**Crystals of 5 elements, mean nearest-neighbour distance, formation energy and band gap**

Table of mean nearest-neighbour distance, formation energy and band gap, calculated with r2SCAN in the unnamed plane-wave code, covering 9 crystals of 5 elements.

| crystal | structure | mean nearest-neighbour distance (Å) | formation energy (eV/atom) | band gap (eV) |
|---|---|---|---|---|
| Ba3Ca3GaBiO2 | P-4m2 | 2.709 | −1.539 | 0.000 |
| Ba4Mg2In2Si3Ge | Fmm2 | 2.970 | −0.463 | 0.000 |
| Si4Ge3Sn3PbC5 | Pm | 2.079 | 0.497 | 0.000 |
| AlGaIn2Se4S2 | P1 | 2.489 | −0.719 | 0.515 |
| BaCaAlRuO6 | F-43m | 2.086 | −2.519 | 0.572 |
| Sc3Al3Ga5BN12 | P31m | 1.874 | −1.107 | 2.733 |
| CaLiMg3B3N6 | R-3m | 1.679 | −1.047 | 2.834 |
| Ba2SrCaNb2O9 | P-3m1 | 2.154 | −3.110 | 3.435 |
| BaScAlB2O7 | R3 | 1.579 | −3.114 | 5.019 |

The largest mean nearest-neighbour distance in the table is that of Ba4Mg2In2Si3Ge (2.970 Å), the smallest that of BaScAlB2O7 (1.579 Å). There is a general tendency here for a larger mean nearest-neighbour distance to go with a smaller band gap. Against the trend, AlGaIn2Se4S2 has a band gap of 0.515 eV, larger than the 0.000 eV of Si4Ge3Sn3PbC5, even though its mean nearest-neighbour distance of 2.489 Å is larger than the 2.079 Å of Si4Ge3Sn3PbC5.